### Table of distance to the site's neighbours, change in volume per atom and substitution energy for silicon-doped crystals

Calculations with PET-MAD-S 1.6 in UPET 0.3.1 give the distance to the site's neighbours, change in volume per atom and substitution energy of the 9 silicon-doped crystals shown in the table.

```json
[
  {"crystal": "Al4GaAs5", "crystal structure": "Imm2", "defect": "Si-doped, cell of 30 atoms", "mean distance to neighbours (Å)": 2.40, "change in volume (%)": 0.1, "substitution energy (eV)": 1.9},
  {"crystal": "Al3Co", "crystal structure": "Cu3Au type", "defect": "Si-doped, cell of 32 atoms", "mean distance to neighbours (Å)": 2.63, "change in volume (%)": -0.6, "substitution energy (eV)": 0.5},
  {"crystal": "Al2Ga3As2P3", "crystal structure": "Cm", "defect": "Si-doped, cell of 30 atoms", "mean distance to neighbours (Å)": 2.39, "change in volume (%)": 0.2, "substitution energy (eV)": 2.0},
  {"crystal": "V2GaC", "crystal structure": "P6_3/mmc", "defect": "Si-doped, cell of 32 atoms", "mean distance to neighbours (Å)": 2.78, "change in volume (%)": -0.7, "substitution energy (eV)": 0.1},
  {"crystal": "PtSb2", "crystal structure": "Pa-3", "defect": "Si-doped, cell of 48 atoms", "mean distance to neighbours (Å)": 2.57, "change in volume (%)": -1.0, "substitution energy (eV)": 0.4},
  {"crystal": "AlGa3O6", "crystal structure": "R3", "defect": "Si-doped, cell of 40 atoms", "mean distance to neighbours (Å)": 1.82, "change in volume (%)": -0.5, "substitution energy (eV)": 1.6},
  {"crystal": "HfNbO4", "crystal structure": "P-4m2", "defect": "Si-doped, cell of 24 atoms", "mean distance to neighbours (Å)": 1.69, "change in volume (%)": -2.4, "substitution energy (eV)": 2.7},
  {"crystal": "YAl2Ge2", "crystal structure": "P-3m1", "defect": "Si-doped, cell of 30 atoms", "mean distance to neighbours (Å)": 2.51, "change in volume (%)": -0.3, "substitution energy (eV)": 0.2},
  {"crystal": "Al2BAs3", "crystal structure": "P3m1", "defect": "Si-doped, cell of 24 atoms", "mean distance to neighbours (Å)": 2.01, "change in volume (%)": 0.0, "substitution energy (eV)": 1.8}
]
```

In most cases the substitution energy is lower where the distance to the site's neighbours is larger. Although the distance to the site's neighbours of Si-doped Al4GaAs5 is larger than that of Si-doped AlGa3O6 (2.40 Å against 1.82 Å), its substitution energy is higher (1.9 eV against 1.6 eV). Si-doped Al3Co and Si-doped YAl2Ge2 also depart from the tendency: Si-doped Al3Co has the larger distance to the site's neighbours (2.63 Å against 2.51 Å), yet its substitution energy is higher (0.5 eV against 0.2 eV). Si-doped HfNbO4 has the smallest distance to the site's neighbours (1.69 Å), and Si-doped V2GaC the largest (2.78 Å). Defect energies are for neutral defects, with atoms exchanged with the pure elements.